### Computed density and mean nearest-neighbour distance of crystals of space group R-3m that contain nitrogen

For 14 crystals of space group R-3m that contain nitrogen, we calculated the density and mean nearest-neighbour distance with r2SCAN in the unnamed code, and the results are collected below.

| crystal | density (g/cm³) | mean nearest-neighbour distance (Å) |
|---|---|---|
| Ta5C2N3 | 14.823 | 2.191 |
| Hf2CN | 13.183 | 2.287 |
| TiTaN2 | 10.584 | 2.147 |
| Zr3Hf2N5 | 9.801 | 2.266 |
| ScInN2 | 6.499 | 2.273 |
| ZrTiN2 | 6.435 | 2.197 |
| YSc2In2N5 | 6.352 | 2.309 |
| V5CN4 | 6.172 | 2.040 |
| Si2Ge3SnN8 | 6.067 | 1.868 |
| ScGaN2 | 5.714 | 2.166 |
| Y2CN | 5.426 | 2.480 |
| Li2Pd3SN8 | 5.357 | 1.881 |
| MgTiN2 | 4.257 | 2.110 |
| Sc2CN | 3.978 | 2.277 |

Y2CN has the largest mean nearest-neighbour distance in the table, at 2.480 Å, while Si2Ge3SnN8 has the smallest mean nearest-neighbour distance, at 1.868 Å. Across these crystals, the density and the mean nearest-neighbour distance do not appear to be related in any obvious way. Y2CN and Li2Pd3SN8 have almost the same density (5.426 g/cm³ and 5.357 g/cm³), but their mean nearest-neighbour distance differs clearly: 2.480 Å against 1.881 Å.